**Computed densities of states near the Fermi level for crystals of space group P2/m that contain sulfur**

Calculations with LDA, run in VASP 6.6.1, supply the densities of states near the Fermi level of the 15 crystals of space group P2/m that contain sulfur in the table. Before these calculations, the crystal structures had been relaxed with PBE+D3(BJ). The mean atomic mass in the table follows from the formula and not from the calculations.

| crystal | DOS within 0.2 eV of the Fermi level (states/eV per atom) | mean atomic mass (u) |
|---|---|---|
| TiVS4 | 0.59 | 37.84 |
| TiSnS4 | 0.19 | 49.14 |
| VSnS4 | 0.51 | 49.65 |
| NbSnS4 | 0.44 | 56.64 |
| NbSbS4 | 0.20 | 57.15 |
| HfVS4 | 0.59 | 59.61 |
| VBiS4 | 0.37 | 64.69 |
| HfNbS4 | 0.39 | 66.61 |
| ZrTaS4 | 0.35 | 66.74 |
| TaSnS4 | 0.41 | 71.32 |
| PdPtS4 | 0.24 | 71.62 |
| VPtSe2S2 | 0.50 | 78.01 |
| TaIrS4 | 0.26 | 83.57 |
| TaPtS4 | 0.55 | 84.05 |
| NbPtSe2S2 | 0.65 | 85.01 |

The density of states near the Fermi level and the mean atomic mass show no clear relation in this table. Of all entries, NbPtSe2S2 shows the highest density of states near the Fermi level (0.65 states/eV per atom), while TiSnS4 shows the lowest (0.19 states/eV per atom).